## Calculated densities of states near the Fermi level for crystals that contain indium

Below are 16 crystals that contain indium. Their densities of states near the Fermi level come from PBEsol calculations carried out in SIESTA 5.4.2. The mean atomic mass is not a result of the calculations. It follows from the formula.

| crystal | structure | DOS within 0.2 eV of the Fermi level (states/eV per atom) | mean atomic mass (u) |
|---|---|---|---|
| InB3P4 | P-4m2 | 0.100 | 33.89 |
| InH2Cl | P6/mmm | 0.142 | 38.07 |
| InBN2 | P-3m1 | 0.227 | 38.41 |
| Al5In | C2/m | 0.413 | 41.62 |
| MgGaIn | I-4m2 | 0.433 | 69.62 |
| InNiAg | P6_3/mmc | 0.513 | 93.79 |
| InAs | rock salt | 0.580 | 94.87 |
| LaInCu2 | Heusler | 0.382 | 95.21 |
| In2Ni2SnSb | P-4m2 | 0.450 | 97.92 |
| InCoAu | P6_3/mmc | 0.975 | 123.57 |
| In4Au | I4_1/a | 0.409 | 131.25 |
| InAu2Pd3Sn2 | Pmm2 | 0.326 | 133.18 |
| In2AuPd | P3m1 | 0.390 | 133.26 |
| Ga2In3Pt3 | Pmm2 | 0.331 | 133.64 |
| YInAu2 | Heusler | 0.405 | 149.42 |
| In2Au3 | C2/m | 0.320 | 164.11 |

Sorting the crystals by mean atomic mass gives no clear pattern in their density of states near the Fermi level. InCoAu has the highest density of states near the Fermi level in the table, 0.975 states/eV per atom, and InB3P4 the lowest, 0.100 states/eV per atom.